**Distance to the site's neighbours and change in volume per atom for point defects in crystals that contain magnesium**

The distance to the site's neighbours and change in volume per atom of 18 point defects in crystals that contain magnesium were calculated with PBEsol in the unnamed plane-wave code and are listed below.

```
crystal,crystal structure,defect,mean distance to neighbours (Å),change in volume (%)
Mg3ZnO4,Pm-3m,8.33% Bi,2.318,7.7
MgCu2O3,Pmmn,16.7% F,2.251,3.9
MgPbO3,R3c,25% Ag,2.255,3.7
MgZnCdO3,Cm,"In-doped, cell of 36 atoms",2.081,2.2
MgZnSi2N4,Pc,"O-doped, cell of 32 atoms",1.737,1.3
MgZnSe2,R-3m,"Br-doped, cell of 52 atoms",2.864,0.8
Mg2Zn2BeS5,R3m,"As-doped, cell of 40 atoms",2.340,0.7
LiMg7,P-6m2,25% Zr,3.130,0.5
Mg3Zn2HgO6,C2,"N-doped, cell of 36 atoms",2.023,0.3
Mg2ZnO3,P-3m1,16.7% N,2.079,0.2
Mg2Zn2HgSe5,I-4m2,"As-doped, cell of 50 atoms",2.540,0.1
MgZnSiO4,Imma,"B-doped, cell of 56 atoms",1.855,0.0
MgSiN2,Pna2_1,"Mn-doped, cell of 32 atoms",2.093,0.0
MgCr2O4,I4_1/amd,"N-doped, cell of 28 atoms",1.940,-0.2
Mg2Zn2SiGeS8,C2/m,"Al-doped, cell of 28 atoms",2.420,-0.2
K2MgH4,I4/mmm,"Ca-doped, +3.6% biaxial strain in the (001) plane, cell of 63 atoms",2.523,-0.2
Mg2InSbN4,Pmn2_1,"As-doped, cell of 32 atoms",1.827,-2.1
Mg2Sc6O,Fm-3m,"Ni-doped, cell of 36 atoms",3.059,-2.1
```

Range of the distance to the site's neighbours: from 1.737 Å for O-doped MgZnSi2N4 to 3.130 Å for LiMg7 with 25% Zr. The distance to the site's neighbours does not follow the change in volume per atom in any clear way. For the 3 crystals that contain nitrogen, the distance to the site's neighbours averages 1.886 Å. For the remaining crystals it averages 2.379 Å.